Calculated formation energy and density for crystals that contain aluminium

For 17 crystals that contain aluminium the table gives formation energy and density. The numbers were calculated with PBEsol, run in VASP 6.6.1. The mean atomic mass is not a calculated result. It follows directly from the formula.

| crystal | structure | formation energy (eV/atom) | mean atomic mass (u) | density (g/cm³) |
|---|---|---|---|---|
| NbAlCu2 | Heusler | −0.069 | 62 | 7.44 |
| AlGa2Au3Te6 | Cm | −0.138 | 127 | 6.99 |
| Zr6AlCoSb | P-62m | −0.485 | 84 | 6.93 |
| Ti2AlRh | P4/mmm | −0.570 | 56 | 6.33 |
| Al2NiAg | R3m | −0.081 | 55 | 6.32 |
| LuScAl2O6 | R3 | −3.357 | 37 | 6.18 |
| La2ScAlO6 | R3 | −3.288 | 45 | 5.61 |
| Y2Sc2AlGaN6 | C2 | −1.429 | 37 | 5.34 |
| Al3Ga2In5As10 | Pm | −0.269 | 77 | 5.05 |
| Sc2Al3InN6 | C2/m | −1.149 | 31 | 5.01 |
| Al2Ga6As7N | P3m1 | −0.267 | 63 | 4.93 |
| AlGaIn2SeS3 | Pm | −0.588 | 63 | 4.74 |
| Sc4AlGaN6 | Cmmm | −1.571 | 30 | 4.73 |
| ScAl2GaO6 | Pm | −2.876 | 26 | 4.23 |
| YScAl2O6 | P2_1/c | −3.185 | 28 | 4.17 |
| AlAsN2 | P3m1 | −0.274 | 32 | 3.94 |
| AlGaSiO | P3m1 | −0.503 | 35 | 3.32 |

Sort by mean atomic mass and the density mostly climbs along, though a few crystals step out of line. AlGaIn2SeS3 breaks this: its mean atomic mass is higher than that of LuScAl2O6, 63 u against 37 u, yet its density is lower, 4.74 g/cm³ against 6.18 g/cm³. The volume per atom decides it here. For AlGaIn2SeS3 it is 21.95 Å³, for LuScAl2O6 only 9.94 Å³. Since density is the mean atomic mass divided by that volume, AlGaIn2SeS3 ends up less dense even though its atoms are heavier. A further case that does not fit is Al3Ga2In5As10 against Ti2AlRh. Here Al3Ga2In5As10 has the higher mean atomic mass, 77 u to 56 u, but its density is lower, 5.05 g/cm³ to 6.33 g/cm³. Compared with Ti2AlRh, Al3Ga2In5As10 has heavier atoms but a lower density. Each atom in Al3Ga2In5As10 takes up 25.39 Å³, against 14.80 Å³ in Ti2AlRh. With density equal to mean atomic mass over volume per atom, the larger volume explains the result. The highest density belongs to NbAlCu2, at 7.44 g/cm³, and the lowest density to AlGaSiO, at 3.32 g/cm³.